Table 1 gives calculated values of density and volume per atom for 10 crystals that contain sulfur. The calculations used PET-OMat-S and were run in UPET 0.3.1. Unlike the other columns, the mean atomic mass comes from the formula alone.

```json
[
  {"crystal": "TaPb2BiS6", "structure": "C2/m", "density (g/cm³)": 6.511, "volume per atom (Å³)": 25.4, "mean atomic mass (u)": 99.67},
  {"crystal": "GaAgHg2S4", "structure": "I-42m", "density (g/cm³)": 5.993, "volume per atom (Å³)": 24.5, "mean atomic mass (u)": 88.38},
  {"crystal": "TlAsS2", "structure": "R-3m", "density (g/cm³)": 6.103, "volume per atom (Å³)": 23.4, "mean atomic mass (u)": 85.86},
  {"crystal": "Zn2CdHgS4", "structure": "Cm", "density (g/cm³)": 5.106, "volume per atom (Å³)": 23.3, "mean atomic mass (u)": 71.50},
  {"crystal": "Cd4Se3S", "structure": "P4/mmm", "density (g/cm³)": 6.467, "volume per atom (Å³)": 23.1, "mean atomic mass (u)": 89.83},
  {"crystal": "Ba2TiVS6", "structure": "P-3m1", "density (g/cm³)": 4.133, "volume per atom (Å³)": 22.7, "mean atomic mass (u)": 56.58},
  {"crystal": "Zr3PtS8", "structure": "R-3m", "density (g/cm³)": 4.428, "volume per atom (Å³)": 22.7, "mean atomic mass (u)": 60.44},
  {"crystal": "ZrTiS4", "structure": "P2_1/m", "density (g/cm³)": 3.860, "volume per atom (Å³)": 19.2, "mean atomic mass (u)": 44.56},
  {"crystal": "CrMoGe2S2", "structure": "P2/m", "density (g/cm³)": 5.609, "volume per atom (Å³)": 17.6, "mean atomic mass (u)": 59.55},
  {"crystal": "FeAsS", "structure": "P2_1/c", "density (g/cm³)": 6.224, "volume per atom (Å³)": 14.5, "mean atomic mass (u)": 54.28}
]
```

At 25.4 Å³, the volume per atom of TaPb2BiS6 is the largest in the set. At 14.5 Å³, that of FeAsS is the smallest. Where the volume per atom is larger, the mean atomic mass is usually higher as well. One exception concerns TlAsS2 and Cd4Se3S. Of the two, TlAsS2 has the larger volume per atom, at 23.4 Å³ compared with 23.1 Å³. Its mean atomic mass of 85.86 u is nevertheless lower than the 89.83 u found for Cd4Se3S.